### The band gap and effective electron mass of crystals that contain phosphorus

Using SCAN in GPAW, we obtain the band gap and effective electron mass of 8 crystals that contain phosphorus. The table below lists the results. We use crystal structures that were relaxed beforehand with PBEsol. Unlike the other values, the mean atomic mass follows from the formula and requires no calculation.

\begin{tabular}{lrrr}
\hline
crystal & band gap (eV) & electron mass (mₑ) & mean atomic mass (u) \\
\hline
GaIn2As2P (Cm) & 0.45 & 0.03 & 80 \\
Ga2In4As3P3 (Cm) & 0.56 & 0.05 & 76 \\
AlGaIn2P4 (Pm) & 1.35 & 0.16 & 56 \\
Al6SbAs3P2 (P31m) & 1.96 & 0.31 & 48 \\
Al3As2P (P3m1) & 1.67 & 0.32 & 44 \\
Sc3AlGa4P8 (Fmm2) & 1.42 & 0.67 & 43 \\
ScAl3Ga4P8 (Fmm2) & 1.89 & 0.43 & 41 \\
Mg3P2 (P-3m1) & 1.59 & 0.34 & 27 \\
\hline
\end{tabular}

The effective electron mass is largest for Sc3AlGa4P8, at 0.67 mₑ, and smallest for GaIn2As2P, at 0.03 mₑ. On the whole, the mean atomic mass falls as the effective electron mass rises, with some exceptions. An exception is Sc3AlGa4P8: its effective electron mass of 0.67 mₑ is larger than that of Mg3P2 (0.34 mₑ), while its mean atomic mass of 43 u is higher than that of Mg3P2 (27 u). The 3 crystals that contain indium have a mean effective electron mass of 0.08 mₑ, the others a mean of 0.41 mₑ.